The table lists the mean nearest-neighbour distance and formation energy of 14 crystals of four elements, calculated with SevenNet-l3i5 in SevenNet.

| crystal | structure | mean nearest-neighbour distance (Å) | formation energy (eV/atom) |
|---|---|---|---|
| Hf3Ti3Si2C4 | P3m1 | 2.2922 | -0.87 |
| LaScTa2O8 | C222 | 2.0283 | -3.15 |
| ScAl2InN4 | Cmmm | 2.1803 | -0.82 |
| Hf2SiSnO8 | Imm2 | 1.9246 | -2.72 |
| K2NbSbO6 | Fm-3m | 2.1824 | -2.00 |
| ZrTaNb2N4 | Pmm2 | 2.2163 | -1.25 |
| La4Mn3FeSi4 | I-42m | 2.5996 | -0.55 |
| SrCaPb2S6 | I-42m | 2.5933 | -0.82 |
| K2TaBiO6 | Fm-3m | 2.1923 | -1.87 |
| BaAg2GeS4 | I-42m | 2.4662 | -0.79 |
| CaHf2PbO6 | Amm2 | 2.1320 | -2.95 |
| AlIn5As4P2 | Pmm2 | 2.5614 | -0.29 |
| Hf2Ga2InN5 | R-3m | 2.2317 | -0.67 |
| NaMn2InTe4 | I-42m | 2.8044 | -0.37 |

On the whole, the formation energy and the mean nearest-neighbour distance rise together: where the formation energy is higher, the mean nearest-neighbour distance is mostly larger too. The trend does not hold everywhere. Compared with ZrTaNb2N4, ScAl2InN4 has a higher formation energy (-0.82 eV/atom against -1.25 eV/atom), but its mean nearest-neighbour distance is smaller (2.1803 Å against 2.2163 Å).